The following table gives the formation energy and volume per atom of 7 crystals that contain potassium, as calculated with PBEsol in ABINIT.

| crystal | formation energy (eV/atom) | volume per atom (Å³) |
|---|---|---|
| KSrHf2O6 (P4/mmm) | -3.009 | 13.877 |
| K2CrF6 (Fm-3m) | -2.727 | 15.305 |
| K3Mo2BrO7 (P6_3/mmc) | -2.060 | 18.546 |
| K2TiCl6 (Fm-3m) | -1.872 | 25.587 |
| RbKTiCl6 (F-43m) | -1.887 | 26.300 |
| KSnAs (P6_3mc) | -0.392 | 30.976 |
| K2InBiI6 (Fm-3m) | -0.992 | 46.886 |

In most cases, a higher formation energy was accompanied by a larger volume per atom. This did not hold for K2TiCl6 and RbKTiCl6. The formation energy of K2TiCl6, -1.872 eV/atom, exceeded that of RbKTiCl6, -1.887 eV/atom, but the volume per atom of K2TiCl6 was smaller, at 25.587 Å³ against 26.300 Å³. Among these crystals, KSrHf2O6 had the smallest volume per atom (13.877 Å³) and K2InBiI6 the largest (46.886 Å³).